Films with (100) faces: mean nearest-neighbour distance, work function and surface energy

Below are the mean nearest-neighbour distance, work function and surface energy of 12 films with (100) faces. They were calculated with PBEsol. The program was GPAW 26.7.0.

| crystal | crystal structure | film | mean nearest-neighbour distance (Å) | work function (eV) | surface energy (J/m²) |
|---|---|---|---|---|---|
| TaW(100) | Cmmm | 4.8 Å | 2.6472 | 3.85 | 3.736 |
| TaVP2(100) | Imm2 | 6.4 Å | 2.3526 | 4.83 | 2.920 |
| Ta3Ga2(100) | P4/mbm | 6.9 Å | 2.6077 | 4.39 | 2.904 |
| FeCo4(100) | C2/m | 7.1 Å | 2.3975 | 4.73 | 2.899 |
| Nb2AsP(100) | Pmm2 | 5.1 Å | 2.4889 | 4.55 | 2.656 |
| CoGe(100) | C2/m | 17.1 Å | 2.3547 | 4.57 | 2.018 |
| CoPtSiGe(100) | Pmn2_1 | 8.7 Å | 2.3168 | 4.83 | 2.018 |
| NbWSi2Ge2(100) | C2/m | 4.1 Å | 2.5379 | 4.44 | 1.901 |
| HfNiGe2(100) | Pmn2_1 | 5.8 Å | 2.5083 | 4.38 | 1.456 |
| LaRhSi3(100) | I4mm | 6.4 Å | 2.5171 | 3.96 | 1.349 |
| NaAlGe(100) | P4/nmm | 10.4 Å | 2.7475 | 3.53 | 0.645 |
| AlInBAs3(100) | Imm2 | 7.6 Å | 2.3039 | 4.57 | 0.612 |

In most cases, the crystal with the larger work function has the smaller mean nearest-neighbour distance. TaVP2(100) and AlInBAs3(100) form an exception. TaVP2(100) has the larger work function of the two, with 4.83 eV against 4.57 eV. Its mean nearest-neighbour distance, however, is larger, with 2.3526 Å against 2.3039 Å. NaAlGe(100) has the largest mean nearest-neighbour distance in the table, at 2.7475 Å. AlInBAs3(100) has the smallest, at 2.3039 Å.